We ran MACE-MPA-0+D3(BJ) calculations in MACE 0.3.16 for 8 crystals of three elements. The table shows the resulting maximum zone-centre phonon frequency without LO shift and formation energy.

| crystal | structure | max. phonon at Γ, no LO shift (cm⁻¹) | formation energy (eV/atom) |
|---|---|---|---|
| LuScO3 | I4/mcm | 914.1 | -3.181 |
| YGaO3 | P3m1 | 657.8 | -2.751 |
| LuScO3 | R32 | 615.7 | -3.827 |
| Ba3Sn2O7 | I4/mmm | 599.3 | -2.542 |
| SrHfO3 | cubic perovskite | 591.9 | -3.613 |
| MoSeS | P-3m1 | 424.7 | -0.829 |
| In2SeS | P-6m2 | 289.5 | -0.553 |
| Ga3Te2Se | Cm | 253.0 | -0.386 |

In formation energy, LuScO3 (R32) sits at the bottom with -3.827 eV/atom. Ga3Te2Se sits at the top with -0.386 eV/atom. Where the maximum zone-centre phonon frequency without LO shift is higher, the formation energy is usually lower. LuScO3 (I4/mcm) is an exception. Its maximum zone-centre phonon frequency without LO shift is higher than that of LuScO3 (R32) (914.1 cm⁻¹ against 615.7 cm⁻¹), but its formation energy is higher (-3.181 eV/atom against -3.827 eV/atom). This also happens for YGaO3 and SrHfO3. YGaO3 has the higher maximum zone-centre phonon frequency without LO shift, 657.8 cm⁻¹ compared with 591.9 cm⁻¹. Still, the formation energy of YGaO3 is higher, -2.751 eV/atom compared with -3.613 eV/atom.